The table below lists 10 crystals that contain silver with their minimum optical phonon frequency and volume per atom. All values were calculated with PET-OMAD-S in UPET.

\begin{tabular}{lrrr}
\hline
crystal & structure & min. optical phonon at Γ (cm⁻¹) & volume per atom (Å³) \\
\hline
Ag2SnBr6 & Fm-3m & -88.3 & 28.512 \\
AgMo & Pmma & -57.1 & 15.772 \\
In2Ag2Au & Aea2 & -31.9 & 20.566 \\
Ag3AuSn4 & P2/m & 25.6 & 22.492 \\
Cu2AgSn2 & C2/m & 31.4 & 17.535 \\
Ba2Ag2CS & P-6m2 & 58.6 & 23.050 \\
AgAs & NiAs type & 74.3 & 19.286 \\
Al2CuAg & Heusler & 78.9 & 14.556 \\
Ag3Ir3W4Mo2 & Pm & 79.1 & 15.142 \\
AlCoAg2 & P4/mmm & 99.0 & 14.163 \\
\hline
\end{tabular}

On the whole, a higher minimum optical phonon frequency tends to come with a smaller volume per atom. An exception: Ba2Ag2CS has a minimum optical phonon frequency of 58.6 cm⁻¹ and AgMo one of -57.1 cm⁻¹, so the minimum optical phonon frequency of Ba2Ag2CS is higher. Even so, the volume per atom of Ba2Ag2CS (23.050 Å³) is larger than that of AgMo (15.772 Å³). The highest minimum optical phonon frequency in the table belongs to AlCoAg2, with 99.0 cm⁻¹, and the lowest to Ag2SnBr6, with -88.3 cm⁻¹.

Look for negative entries among the phonon frequencies. Each one marks an imaginary frequency, which means the structure would not stay in this form.